**Table of crystals of the CsCl type with density and lattice parameter a**

The table holds 17 crystals of the CsCl type. It lists their density and lattice parameter a. Quantum ESPRESSO was used to compute these with revPBE. Mean atomic mass is taken from the formula. It is not part of the computed results.

| crystal | density (g/cm³) | mean atomic mass (u) | a (Å) |
|---|---|---|---|
| TaRu | 14.48 | 141.01 | 3.19 |
| OsSi | 13.93 | 109.16 | 2.96 |
| WSi | 12.23 | 105.96 | 3.06 |
| GaRu | 10.08 | 85.40 | 3.04 |
| NbRu | 9.95 | 96.99 | 3.19 |
| MgAu | 9.94 | 110.64 | 3.33 |
| ZrRu | 9.03 | 96.15 | 3.28 |
| GaNi | 8.42 | 64.21 | 2.94 |
| RuSi | 8.41 | 64.58 | 2.94 |
| TiRu | 8.35 | 74.47 | 3.09 |
| TiRh | 8.20 | 75.39 | 3.13 |
| AlRu | 7.76 | 64.03 | 3.01 |
| AlPd | 7.51 | 66.70 | 3.09 |
| BeNi | 6.18 | 33.85 | 2.63 |
| AlNi | 5.77 | 42.84 | 2.91 |
| YMg | 3.33 | 56.61 | 3.84 |
| LiMg | 1.24 | 15.62 | 3.47 |

TaRu has the highest density in the table, at 14.48 g/cm³. LiMg has the lowest, at 1.24 g/cm³. The mean atomic mass mostly grows with the density. A few crystals may break this pattern. Compare GaNi with TiRh. The density is higher for GaNi, at 8.42 g/cm³ against 8.20 g/cm³. The mean atomic mass of GaNi, 64.21 u, is nevertheless lower than that of TiRh, 75.39 u. The density follows from two numbers. One is the mean atomic mass in u. The other is the volume per atom in Å³. Their ratio times 1.6605 is the density in g/cm³. 3 crystals contain magnesium. Their mean density is 4.84 g/cm³. The mean for the others is 9.31 g/cm³.